Calculated densities of states near the Fermi level of crystals that contain bismuth

Listed are 6 crystals that contain bismuth together with their densities of states near the Fermi level. The values were calculated in SIESTA with revPBE. The crystal structures had been relaxed with PBE before these calculations were performed. No calculation enters the mean atomic mass, which is determined by the formula of each crystal.

| crystal | structure | mean atomic mass (u) | DOS within 0.2 eV of the Fermi level (states/eV per atom) |
|---|---|---|---|
| GaNi2Bi | Pmn2_1 | 99.0 | 0.60 |
| MnFeBi2O6 | R3 | 62.5 | 0.49 |
| LiNb2BiO6 | P4/mmm | 49.8 | 0.41 |
| GaBBi4Sb2 | P3m1 | 145.0 | 0.29 |
| AlAg6Bi | Pmm2 | 110.4 | 0.28 |
| LuBi | rock salt | 192.0 | 0.15 |

At the upper end of the density of states near the Fermi level values stands GaNi2Bi, with 0.60 states/eV per atom. At the lower end stands LuBi, with 0.15 states/eV per atom. The mean atomic mass and the density of states near the Fermi level tend to move in opposite directions: where the mean atomic mass is higher, the density of states near the Fermi level is mostly lower. The tendency does not hold for GaNi2Bi and LiNb2BiO6. With a mean atomic mass of 99.0 u, GaNi2Bi exceeds LiNb2BiO6 (49.8 u) in this respect, but its density of states near the Fermi level of 0.60 states/eV per atom is higher than that of LiNb2BiO6, which is 0.41 states/eV per atom.